Computed maximum atomic spin moment and gap between filled and empty levels for point defects in crystals that contain selenium

What follows is a set of 15 point defects in crystals that contain selenium, with the maximum atomic spin moment and gap between filled and empty levels of each worked out by calculation with HSEsol in VASP 6.6.1. The structures used here come from an earlier relaxation with r2SCAN, a different method from the one used for the values.

```
crystal       crystal structure                               defect  max. spin moment of an atom (μB)  gap between filled and empty levels (eV)
KFeSe2                     C2/c           Co-doped, cell of 32 atoms                              3.61                                     1.419
GaCuHg2Se4                  I-4           Ni-doped, cell of 40 atoms                              1.46                                     0.378
Na2SeO4                    Fddd         Se vacancy, cell of 27 atoms                              1.30                                     3.231
W2Mo2Se3S5                    –                       16.7% I, sheet                              0.78                                     1.119
MgScSe2I                  I-4m2           Zr-doped, cell of 25 atoms                              0.62                                     0.685
Mg4ZnHgSe2S4                 Cm           Bi-doped, cell of 24 atoms                              0.49                                     0.713
Cd2TeSe                  Pmn2_1                             12.5% Bi                              0.39                                     0.266
Mg2SeS                     P3m1           As-doped, cell of 32 atoms                              0.33                                     0.922
MgZnSe2                    P3m1                             5.56% Sb                              0.32                                     0.000
In2Se3                        –    As-doped, sheet, cell of 30 atoms                              0.28                                     0.977
ZrPtSe2S2                     –                       12.5% I, sheet                              0.26                                     0.841
CdHgSeS                     R3m         Cd vacancy, cell of 27 atoms                              0.22                                     0.043
Mg3Cd3Te5Se                P3m1           Sb-doped, cell of 36 atoms                              0.22                                     0.000
MgHgTeSe                    R3m  Mg-on-Te antisite, cell of 28 atoms                              0.10                                     0.000
ZrSeS                         –  Se vacancy, sheet, cell of 35 atoms                              0.00                                     0.147
```

The maximum atomic spin moment spans the range from 0.00 μB for the Se vacancy in ZrSeS to 3.61 μB for Co-doped KFeSe2. As a loose trend, the gap between filled and empty levels is larger in those crystals whose maximum atomic spin moment is larger. One pair that breaks the pattern is Ni-doped GaCuHg2Se4 and As-doped In2Se3. Although Ni-doped GaCuHg2Se4 has a larger maximum atomic spin moment (1.46 μB, compared with 0.28 μB for As-doped In2Se3), its gap between filled and empty levels is smaller (0.378 eV, compared with 0.977 eV).